For 10 crystals with the fluorite structure, we calculated the density and lattice parameter a with r2SCAN+rVV10, running VASP. Here is what came out. We did not calculate the mean atomic mass. It is simply worked out from the formula.

| crystal | density (g/cm³) | mean atomic mass (u) | a (Å) |
|---|---|---|---|
| SnO2 | 7.7 | 50.24 | 5.07 |
| WS2 | 8.2 | 82.65 | 5.85 |
| CdF2 | 6.4 | 50.14 | 5.38 |
| PbSe2 | 7.0 | 121.71 | 7.03 |
| NiTe2 | 7.5 | 104.63 | 6.52 |
| PbF2 | 8.0 | 81.73 | 5.89 |
| PtSe2 | 9.6 | 117.67 | 6.24 |
| HfO2 | 11.0 | 70.16 | 5.03 |
| MoS2 | 5.3 | 53.36 | 5.85 |
| EuO2 | 7.7 | 61.32 | 5.41 |

On the whole, the mean atomic mass follows the lattice parameter a upward, although some crystals may not fit the trend. Compare CdF2 with HfO2. The lattice parameter a is larger for CdF2 (5.38 Å against 5.03 Å), but the mean atomic mass of CdF2 is lower (50.14 u against 70.16 u). PbSe2 comes out on top for lattice parameter a with 7.03 Å, while HfO2 sits at the bottom with 5.03 Å. If we take only the 3 crystals that contain oxygen, their mean lattice parameter a is 5.17 Å, while the rest of the table averages 6.11 Å.